## Computed values for crystals that contain indium: band gaps

For 18 crystals that contain indium, the band gaps were calculated with PBEsol, using ABINIT, and are listed in the table. Keep in mind where the structures come from. They were relaxed earlier with PBE. The mean atomic mass is not a calculated result. It follows directly from the formula.

\begin{tabular}{lrr}
\hline
crystal & mean atomic mass (u) & band gap (eV) \\
\hline
InAu (CsCl type) & 155.89 & 0.00 \\
InAg (CsCl type) & 111.34 & 0.00 \\
GaInBiP (Pmm2) & 106.12 & 0.00 \\
AlGa2InSb4 (R3m) & 96.04 & 0.00 \\
AlInBiP (Pmm2) & 95.44 & 0.00 \\
AlIn3 (Cu3Au type) & 92.86 & 0.00 \\
GaInSe2 (I222) & 85.62 & 0.00 \\
Sc6InSnC2 (Fm-3m) & 52.73 & 0.00 \\
AlInP2 (P-4m2) & 50.94 & 1.48 \\
AlGa2In3N6 (P3m1) & 49.58 & 0.29 \\
AlGaIn2N4 (I-4) & 47.80 & 0.80 \\
ScInN2 (R-3m) & 46.95 & 0.98 \\
ScAlGaInS6 (R3) & 44.88 & 1.52 \\
ScInO3 (R3c) & 41.55 & 2.63 \\
Al2In3BN6 (P31m) & 41.11 & 0.78 \\
ScAlInN3 (P2\_1/m) & 38.13 & 1.67 \\
AlInO3 (R3c) & 37.96 & 2.24 \\
Al5GaIn2N8 (P3m1) & 34.15 & 0.92 \\
\hline
\end{tabular}

The mean atomic mass and the band gap tend to move in opposite directions in this table. A crystal with a higher mean atomic mass will most often have a smaller band gap. A few may break the pattern. Not every pair follows the trend. For AlInP2 the mean atomic mass is 50.94 u and the band gap is 1.48 eV. For Al2In3BN6 they are 41.11 u and 0.78 eV. So AlInP2 has the higher mean atomic mass, but its band gap is larger. A similar mean atomic mass does not mean a similar band gap. ScInO3 and Al2In3BN6 show this. The mean atomic mass is 41.55 u against 41.11 u, but the band gap is 2.63 eV against 0.78 eV.

These results say nothing about whether each crystal can be made. A few of them are known only on paper.